For 10 crystals of space group P-6m2 that contain chlorine, the table gives density and lattice parameter a. The values come from PBE+D3(BJ) calculations that I run in VASP 6.6.1. I include the mean atomic mass for comparison, but it comes straight from the formula, not from the calculations.

| crystal | density (g/cm³) | mean atomic mass (u) | a (Å) |
|---|---|---|---|
| K3BrCl2 | 2.29 | 44.68 | 4.36 |
| Cu2AsCl | 5.03 | 59.37 | 4.08 |
| VWP2Cl2 | 6.32 | 61.27 | 2.93 |
| VSbAs2Cl2 | 4.78 | 65.57 | 3.58 |
| NbWP2Cl2 | 6.57 | 68.27 | 3.00 |
| WMoP2Cl2 | 6.71 | 68.77 | 3.03 |
| NbSbAs2Cl2 | 5.71 | 72.57 | 3.28 |
| Ag3BrCl2 | 5.96 | 79.07 | 3.90 |
| TaWP2Cl2 | 7.94 | 82.94 | 3.00 |
| TaSbAs2Cl2 | 6.95 | 87.24 | 3.28 |

I see a tendency for the lattice parameter a to be smaller in crystals whose density is higher. TaSbAs2Cl2 and VWP2Cl2 go against this: TaSbAs2Cl2 has the higher density (6.95 g/cm³ against 6.32 g/cm³), yet its lattice parameter a is larger, 3.28 Å against 2.93 Å. Of all the crystals here, K3BrCl2 comes out with the largest lattice parameter a (4.36 Å), while VWP2Cl2 has the smallest (2.93 Å). Averaged over the crystals that contain tungsten, 4 in all, the lattice parameter a is 2.99 Å. For the rest it is 3.75 Å.